For 13 crystals that contain rhenium, the following table gives the mean nearest-neighbour distance, formation energy and density as calculated with PBEsol in Quantum ESPRESSO. The mean atomic mass is fixed by the formula, so it is not a calculated result like the rest.

```
crystal,structure,mean nearest-neighbour distance (Å),mean atomic mass (u),formation energy (eV/atom),density (g/cm³)
ReMoO6,P4/mmm,1.8714,47.27,-1.852,5.9
NaAgRe2O8,I-4,1.8663,52.61,-1.557,6.4
Re3MoO12,P4/mmm,1.8697,52.91,-1.803,6.6
ReW3O12,P4/mmm,1.8860,58.11,-2.056,7.1
LaReBiSb,I4/mmm,2.9801,163.97,-0.111,10.9
NbReSi,P-62m,2.5233,102.40,-0.553,11.6
V2ReW,Heusler,2.6190,117.98,-0.252,14.2
AlAgRe2,P4/mmm,2.6336,126.82,0.526,14.4
InAgRe2,P4/mmm,2.7263,148.78,0.858,15.2
GaAgRe2,P4/mmm,2.6246,137.50,0.633,15.5
Re5Mo3,P4/mmm,2.6813,152.36,0.157,17.0
RuRe,P3m1,2.6591,143.64,-0.063,17.1
Re6WMo,P-6m2,2.7241,174.63,0.133,19.5
```

As a rule of thumb, the mean atomic mass tends to be higher where the mean nearest-neighbour distance is larger. There are exceptions. Not every crystal fits, though. ReMoO6 has a larger mean nearest-neighbour distance than NaAgRe2O8 (1.8714 Å against 1.8663 Å), yet a lower mean atomic mass (47.27 u against 52.61 u). The mean nearest-neighbour distance ranges from 1.8663 Å for NaAgRe2O8 up to 2.9801 Å for LaReBiSb. Swapping one element for the next heavier one in its group does not change the mean nearest-neighbour distance consistently, as this series shows: AlAgRe2 2.6336 Å, GaAgRe2 2.6246 Å, InAgRe2 2.7263 Å.